Calculations with UPET at the PET-OMat-S+D3(BJ) level supply the mean nearest-neighbour distance, transverse speed of sound and elastic constant C33 of the 7 crystals of space group R-3m assembled in the table.

```
crystal    mean nearest-neighbour distance (Å)  transverse speed of sound (km/s)  C33 (GPa)
Ba2PI                                    3.307                               1.8       37.6
Mg2PI                                    2.714                               2.8       75.9
Y2Sc3N5                                  2.301                               5.2      374.6
Sc4C3                                    2.177                               3.4      179.3
MgZrN2                                   2.229                               5.0      339.5
AlInCu2O4                                1.904                               2.7      432.0
LuTaO4                                   2.098                               3.3      331.3
```

On the whole, the mean nearest-neighbour distance and the elastic constant C33 move in opposite directions: where the mean nearest-neighbour distance is larger, the elastic constant C33 is usually lower. A counterexample is provided by Y2Sc3N5, whose mean nearest-neighbour distance is larger than that of Sc4C3 (2.301 Å against 2.177 Å) while its elastic constant C33 is higher (374.6 GPa against 179.3 GPa).